Table of net spin moment per atom, degree of spin polarisation near the Fermi level and density of states near the Fermi level for crystals that contain lead

For 9 crystals that contain lead, the net spin moment per atom, degree of spin polarisation near the Fermi level and density of states near the Fermi level were calculated with PBEsol using Quantum ESPRESSO 7.5, and the results are collected below. The crystal structures were relaxed with PBE before these calculations. The mean atomic mass needs no calculation, since the formula alone fixes it.

```
crystal    structure  net moment per atom (μB)  degree of spin polarisation (%)  DOS within 0.2 eV of the Fermi level (states/eV per atom)  mean atomic mass (u)
Sr2RuPbO6       I4/m                     0.246                             10.8                                                       0.19                    58
SrMnPb2       I4/mmm                     0.934                             13.7                                                       0.78                   139
BaRu2PbO6      I-42m                     0.362                             15.3                                                       0.48                    64
LaMnPb2       I4/mmm                     0.977                             18.8                                                       0.78                   152
SrRu2PbO6      I-42m                     0.338                             28.2                                                       0.53                    59
YCoPb5        P4/mmm                     0.130                             28.8                                                       0.63                   169
ZrTi2PbO6        R32                     0.173                             52.8                                                       0.50                    49
FePb           P2_13                     1.265                             57.0                                                       1.08                   132
TaRuPb2O6      Fm-3m                     0.099                             73.7                                                       0.34                    79
```

The largest net spin moment per atom belongs to FePb, and the smallest to TaRuPb2O6. As a rule, the density of states near the Fermi level and the net spin moment per atom go up together here, though not in every case. It does not hold for YCoPb5 and BaRu2PbO6. Here the crystal with the higher density of states near the Fermi level, YCoPb5 (0.63 states/eV per atom against 0.48 states/eV per atom), is also the one whose net spin moment per atom is smaller (0.130 μB against 0.362 μB). On average, the net spin moment per atom comes to 0.244 μB for the 5 crystals that contain oxygen and to 0.827 μB for the remaining ones.